Calculated Debye temperature and elastic constant C13 for crystals of space group R3m

Below are 15 crystals of space group R3m. For each one, the table shows the Debye temperature and elastic constant C13 that come out of our MACE-MPA-0 calculations in MACE 0.3.16.

| crystal | elastic Debye temperature (K) | C13 (GPa) |
|---|---|---|
| Y2Sc2AlN5 | 699 | 85 |
| CoNi2Ru2Si10 | 308 | 142 |
| AlInSbN | 236 | 53 |
| YAsO3 | 301 | 48 |
| GeSnTeS | 183 | 26 |
| Ti5AlRuC3 | 576 | 95 |
| Mg3CdSiSnO8 | 537 | 101 |
| Mg4CdTe5 | 174 | 23 |
| Co3NiRu3 | 509 | 114 |
| NiCu2Pt | 339 | 108 |
| Ga2In3Sb5 | 198 | 25 |
| Li4ZnGaAg2 | 270 | 17 |
| AlGaBiSb | 208 | 31 |
| MgCd4O5 | 254 | 74 |
| Al4Ga3As7 | 331 | 44 |

Y2Sc2AlN5 has the highest Debye temperature in the table, 699 K, and Mg4CdTe5 has the lowest, 174 K. When the Debye temperature goes up, the elastic constant C13 mostly goes up with it. One exception shows up with Y2Sc2AlN5 and CoNi2Ru2Si10: Y2Sc2AlN5 has the higher Debye temperature (699 K against 308 K), and still its elastic constant C13 is lower, 85 GPa against 142 GPa. Averaging the Debye temperature over the 3 crystals that contain antimony gives 214 K. Over the remaining crystals it gives 373 K.